Point defects in crystals that contain arsenic: change in volume per atom and maximum gap near the Fermi level

The table lists the change in volume per atom and maximum gap near the Fermi level of 6 point defects in crystals that contain arsenic. All values were calculated with r2SCAN in VASP 6.6.1.

| crystal | crystal structure | defect | change in volume (%) | max. gap near the Fermi level (eV) |
|---|---|---|---|---|
| Al2GaAs3 | Imm2 | Cd-doped, cell of 30 atoms | 1.296 | 1.675 |
| AlAs | wurtzite | Ge-doped, cell of 36 atoms | 0.534 | 0.883 |
| AlIn3As4 | P-43m | Si-doped, cell of 32 atoms | -0.077 | 0.693 |
| GaB5As6 | Pmm2 | Zn-doped, cell of 24 atoms | 3.907 | 0.554 |
| AlGa2Sb2As | Cmc2_1 | 25% Te | 1.761 | 0.345 |
| In4As3P | Cm | 8.33% Si | -0.144 | 0.269 |

The change in volume per atom varies without a clear pattern as the maximum gap near the Fermi level changes. The mean change in volume per atom is 2.321 % for the crystals that contain gallium. There are 3 of them. The mean for all other crystals is 0.104 %. The largest value of the change in volume per atom is 3.907 %, for Zn-doped GaB5As6. The smallest is -0.144 %, for In4As3P with 8.33% Si.